Crystals that contain hafnium: volume per atom and maximum zone-centre phonon frequency without LO shift

Calculated volume per atom and maximum zone-centre phonon frequency without LO shift are given for 11 crystals that contain hafnium. The calculations used PET-OMat-S and were run in UPET 0.3.1.

```json
[
  {"crystal": "HfSi7C8", "structure": "P3m1", "volume per atom (Å³)": 11.168, "max. phonon at Γ, no LO shift (cm⁻¹)": 886.7},
  {"crystal": "ZrHf2WC4", "structure": "C2/m", "volume per atom (Å³)": 11.991, "max. phonon at Γ, no LO shift (cm⁻¹)": 685.8},
  {"crystal": "HfTiWN3", "structure": "Imm2", "volume per atom (Å³)": 10.612, "max. phonon at Γ, no LO shift (cm⁻¹)": 624.6},
  {"crystal": "HfMo2N3", "structure": "C2/m", "volume per atom (Å³)": 10.707, "max. phonon at Γ, no LO shift (cm⁻¹)": 570.6},
  {"crystal": "HfCoIr2Si4", "structure": "Pm", "volume per atom (Å³)": 14.626, "max. phonon at Γ, no LO shift (cm⁻¹)": 434.9},
  {"crystal": "HfTi2TaSi4", "structure": "Pmm2", "volume per atom (Å³)": 15.857, "max. phonon at Γ, no LO shift (cm⁻¹)": 383.3},
  {"crystal": "ScHfFe4", "structure": "F-43m", "volume per atom (Å³)": 14.066, "max. phonon at Γ, no LO shift (cm⁻¹)": 341.6},
  {"crystal": "Hf2CoNiSi2", "structure": "R3m", "volume per atom (Å³)": 16.059, "max. phonon at Γ, no LO shift (cm⁻¹)": 294.5},
  {"crystal": "Hf2CoCuGe2", "structure": "R3m", "volume per atom (Å³)": 17.043, "max. phonon at Γ, no LO shift (cm⁻¹)": 246.4},
  {"crystal": "Hf3Sn", "structure": "Fm-3m", "volume per atom (Å³)": 21.627, "max. phonon at Γ, no LO shift (cm⁻¹)": 148.2},
  {"crystal": "SrHfSb2Te2", "structure": "P4mm", "volume per atom (Å³)": 29.065, "max. phonon at Γ, no LO shift (cm⁻¹)": 137.8}
]
```

HfSi7C8 has the highest maximum zone-centre phonon frequency without LO shift in this set (886.7 cm⁻¹). The lowest value is that of SrHfSb2Te2 (137.8 cm⁻¹). A larger volume per atom mostly goes with a lower maximum zone-centre phonon frequency without LO shift in this set. The tendency does not hold for HfSi7C8 compared with HfTiWN3. With a larger volume per atom (11.168 Å³, against 10.612 Å³ for HfTiWN3), HfSi7C8 has a higher maximum zone-centre phonon frequency without LO shift, 886.7 cm⁻¹ against 624.6 cm⁻¹.